# Mean nearest-neighbour distance, band gap and density of crystals of space group P3m1 that contain tellurium

Calculations with LAK, run in VASP, provide the mean nearest-neighbour distance, band gap and density of the 10 crystals of space group P3m1 that contain tellurium in the table below.

```
crystal	mean nearest-neighbour distance (Å)	band gap (eV)	density (g/cm³)
Pb2TeSe	3.02	1.57	6.00
BaTiTe3	3.01	0.44	5.31
CdHg2Te3	2.91	0.00	6.55
AlAgTe2	2.80	0.44	5.70
Hg2TeSe	2.79	0.00	7.25
Cd2TeSe	2.76	0.74	5.28
Cd6Te3Se2S	2.74	0.58	5.20
MgZnTe2	2.73	1.90	4.41
Mn2TeSe	2.65	0.93	4.33
Zn2TeSe	2.55	1.16	5.21
```

Of all entries, Pb2TeSe has the largest mean nearest-neighbour distance, at 3.02 Å, and Zn2TeSe the smallest mean nearest-neighbour distance, at 2.55 Å. The density and the mean nearest-neighbour distance tend to rise together: a higher density usually comes with a larger mean nearest-neighbour distance. Compare Hg2TeSe with BaTiTe3: the density is 7.25 g/cm³ for Hg2TeSe and 5.31 g/cm³ for BaTiTe3, while the mean nearest-neighbour distance is 2.79 Å and 3.01 Å. So the crystal with the higher density here has the smaller mean nearest-neighbour distance. The comparison of Zn2TeSe with MgZnTe2 shows the same kind of departure. With 5.21 g/cm³ against 4.41 g/cm³, Zn2TeSe has the higher density, but its mean nearest-neighbour distance of 2.55 Å is smaller than that of MgZnTe2, which is 2.73 Å. Each step down the group raises the mean nearest-neighbour distance, as the series Zn2TeSe 2.55 Å, Cd2TeSe 2.76 Å, Hg2TeSe 2.79 Å shows.